## Band gaps of crystals of space group P2_1/c

I ran 9 crystals of space group P2_1/c through FLEUR at the WC level. The table gives their band gaps. The structures were relaxed first, with r2SCAN. These calculations used them as they were. I didn't calculate the mean atomic mass. It's taken from the formula of each crystal.

<table>
<tr><th>crystal</th><th>band gap (eV)</th><th>mean atomic mass (u)</th></tr>
<tr><td>HfO2</td><td>3.978</td><td>70.16</td></tr>
<tr><td>PdPtAs4</td><td>0.000</td><td>100.20</td></tr>
<tr><td>HfSe2</td><td>0.504</td><td>112.14</td></tr>
<tr><td>ZrO2</td><td>3.584</td><td>41.07</td></tr>
<tr><td>ZrS2</td><td>0.650</td><td>51.78</td></tr>
<tr><td>ZnNiS4</td><td>0.000</td><td>42.05</td></tr>
<tr><td>Na2Zn2O3</td><td>1.093</td><td>32.11</td></tr>
<tr><td>TiVO4</td><td>0.000</td><td>27.13</td></tr>
<tr><td>K2SnI6</td><td>0.879</td><td>106.48</td></tr>
</table>

In this set, mean atomic mass and band gap look unrelated. The mean band gap is 2.164 eV for the 4 crystals that contain oxygen. For all others it is 0.407 eV.